For 13 crystals with the cubic Laves structure, I calculated the volumes per atom with PBE in Quantum ESPRESSO 7.5, and the results are in the table below. Keep in mind that the mean atomic mass comes from the formula, not from the calculations.

| crystal | volume per atom (Å³) | mean atomic mass (u) |
|---|---|---|
| CaPd2 | 19.359 | 84 |
| TaCr2 | 13.929 | 95 |
| V2W | 14.247 | 95 |
| SrPd2 | 20.803 | 100 |
| LaRu2 | 19.135 | 114 |
| BaPd2 | 22.137 | 117 |
| MgPt2 | 17.565 | 138 |
| NaAu2 | 20.880 | 139 |
| CaIr2 | 18.127 | 142 |
| NaBi2 | 34.836 | 147 |
| SrIr2 | 19.355 | 157 |
| ZrIr2 | 17.042 | 159 |
| HfW2 | 18.420 | 182 |

No clear link shows up between the volume per atom and the mean atomic mass in this set. Take CaIr2 and HfW2. Their volume per atom is almost equal (18.127 Å³ against 18.420 Å³), while their mean atomic mass differs clearly (142 u against 182 u). In the series CaPd2 19.359 Å³, SrPd2 20.803 Å³, BaPd2 22.137 Å³, only one element changes, moving down its group, and the volume per atom goes up every time. Looking at volume per atom, NaBi2 comes out highest at 34.836 Å³ and TaCr2 lowest at 13.929 Å³.